I ran r2SCAN calculations in VASP for 6 crystals of space group I4_1/amd that contain nitrogen, and the table collects their band gap, mean nearest-neighbour distance and lattice parameter c.

```
crystal,band gap (eV),mean nearest-neighbour distance (Å),c (Å)
Mo2N,0.00,2.0905,7.94
YGaN2,2.09,2.0499,8.54
YAlN2,1.58,2.0375,8.56
Ta2CN,0.00,2.1675,8.94
YInN2,1.63,2.3134,9.33
HfZnN2,1.48,2.1793,9.58
```

Lattice parameter c ranges from 7.94 Å for Mo2N up to 9.58 Å for HfZnN2. Sorting by lattice parameter c puts the crystals roughly, but not exactly, in order of rising mean nearest-neighbour distance. One exception is YAlN2: its lattice parameter c is larger than that of Mo2N (8.56 Å against 7.94 Å), yet its mean nearest-neighbour distance is smaller (2.0375 Å against 2.0905 Å). I do not find a consistent direction in the lattice parameter c along YAlN2 8.56 Å, YGaN2 8.54 Å, YInN2 9.33 Å, even though only one element moves down its group.